Computed maximum gap near the Fermi level and maximum shift of a host atom across a set of point defects in crystals that contain bismuth

This table reports the maximum gap near the Fermi level and maximum shift of a host atom of 11 point defects in crystals that contain bismuth, calculated with rVV10 using the unnamed plane-wave code.

| crystal | crystal structure | defect | max. gap near the Fermi level (eV) | max. shift of a host atom (Å) |
|---|---|---|---|---|
| GeBi3SbSe7 | P3m1 | Sb-on-Se antisite (site 5 of 7), cell of 36 atoms | 0.216 | 0.081 |
| GeBi2Sb2Te7 | P3m1 | Sb vacancy (site 2 of 2), cell of 35 atoms | 0.388 | 0.216 |
| SnBiSbTe4 | R-3m | Bi vacancy, cell of 41 atoms | 0.333 | 0.264 |
| GeBiSbS4 | R3m | Ge-on-Bi antisite, cell of 28 atoms | 0.351 | 0.311 |
| GeBiSb3Se7 | P3m1 | Se vacancy (site 5 of 7), cell of 35 atoms | 0.296 | 0.381 |
| GeBi3SbTe7 | P3m1 | Sb interstitial, cell of 37 atoms | 0.266 | 0.459 |
| GeBiSb3Te7 | P3m1 | Te vacancy (site 5 of 7), cell of 35 atoms | 0.301 | 0.660 |
| GeBi2Sb2S7 | P3m1 | H interstitial, cell of 37 atoms | 0.317 | 0.753 |
| BiCl | C2/m | Bi vacancy (5-fold site), cell of 23 atoms | 0.427 | 0.874 |
| GeBi4Te7 | P-3m1 | Te interstitial, cell of 37 atoms | 0.251 | 1.085 |
| Ge2BiSbTe5 | R3m | F interstitial, cell of 37 atoms | 0.285 | 1.122 |

Comparing the maximum gap near the Fermi level with the maximum shift of a host atom across the table reveals no systematic trend. The smallest maximum gap near the Fermi level is found for the Sb-on-Se antisite in GeBi3SbSe7 (0.216 eV), the largest maximum gap near the Fermi level for the Bi vacancy in BiCl (0.427 eV).